### Progress table: change in volume per atom and distance to the site's neighbours of point defects in crystals that contain gallium

In this round I calculated change in volume per atom and distance to the site's neighbours for 9 point defects in crystals that contain gallium using UPET with PET-MAD-S 1.6, and I list the values here.

| crystal | crystal structure | defect | change in volume (%) | mean distance to neighbours (Å) |
|---|---|---|---|---|
| GaAlAs2 | P3m1 | Zn-doped, −0.8% biaxial strain in the (0001) plane, cell of 36 atoms | -0.06 | 2.4299 |
| AlGa2In3P6 | P3m1 | 16.7% Ge | 1.45 | 2.6378 |
| Ga4Ru3 | C2/m | 6.67% Ag, −0.5% biaxial strain in the (100) plane | 2.15 | 2.6904 |
| GaB2P3 | P3m1 | Si-doped, cell of 24 atoms | -0.49 | 1.9786 |
| Ga3PN2 | R3 | Sn-doped, cell of 24 atoms | 2.38 | 2.2516 |
| Ga2InP3 | Cm | 8.33% Zn | -0.10 | 2.3727 |
| Li2Ga4PtRh | R-3m | 25% Pd, +2% biaxial strain in the (0001) plane | 0.21 | 2.7042 |
| ZrGa3 | I4/mmm | 3.7% Al | -0.07 | 2.9007 |
| GaInSbP | P3m1 | 25% Sn | 1.39 | 2.7078 |

Among these results, Si-doped GaB2P3 has the smallest change in volume per atom (-0.49 %) and Sn-doped Ga3PN2 the largest change in volume per atom (2.38 %). In this table, the distance to the site's neighbours and the change in volume per atom show no clear connection. Although Ga4Ru3 with 6.67% Ag (2.6904 Å) and Li2Ga4PtRh with 25% Pd (2.7042 Å) are nearly equal in distance to the site's neighbours, they differ clearly in change in volume per atom, with 2.15 % and 0.21 % respectively.